## Films with (001) faces: band gap and ionisation energy

The band gap and ionisation energy in this table were calculated for 7 films with (001) faces with LDA. The calculations were run in SIESTA 5.4.2.

```
crystal,crystal structure,film,band gap (eV),ionisation energy (eV)
PbS(001),rock salt,14.7 Å,0.655,4.4
Sn(001),diamond,"9.8 Å, H-capped",0.626,4.9
Ge(001),diamond,"7.1 Å, H-capped",1.510,5.0
MgZnO2(001),–,"12 Å, Zn at the surface",1.318,5.7
NbInO4(001),P2/c,7.7 Å,2.426,6.7
NaCl(001),rock salt,5.6 Å,5.400,6.8
SiO2(001),rutile,8.1 Å,2.424,6.9
```

Among these crystals, SiO2(001) has the highest ionisation energy, at 6.9 eV, and PbS(001) the lowest, at 4.4 eV. As a rule, though with some exceptions, the crystals with the larger band gaps also have the higher ionisation energies. Not every pair follows the pattern. For PbS(001) and Sn(001), the band gaps are 0.655 eV and 0.626 eV, so PbS(001) has the larger band gap, yet the ionisation energies are 4.4 eV and 4.9 eV, and the ionisation energy of PbS(001) is the lower one. The 3 crystals that contain oxygen have a mean ionisation energy of 6.4 eV, and the others one of 5.3 eV.